The densities of states near the Fermi level of 8 crystals of space group Pmn2_1 in this table come from PBEsol calculations in GPAW. The mean atomic mass follows directly from the composition and was not calculated.

| crystal | DOS within 0.2 eV of the Fermi level (states/eV per atom) | mean atomic mass (u) |
|---|---|---|
| PtIrSiGe | 0.14 | 122.00 |
| ZrNiGe2 | 0.39 | 73.79 |
| CoPtB2 | 0.40 | 68.91 |
| CoNiB2 | 0.45 | 34.81 |
| CoPdB2 | 0.46 | 46.74 |
| InNi2Bi | 0.59 | 110.30 |
| MgCuSe2 | 0.63 | 61.45 |
| FeBiBr | 0.71 | 114.91 |

In this table the mean atomic mass and the density of states near the Fermi level show no clear relation.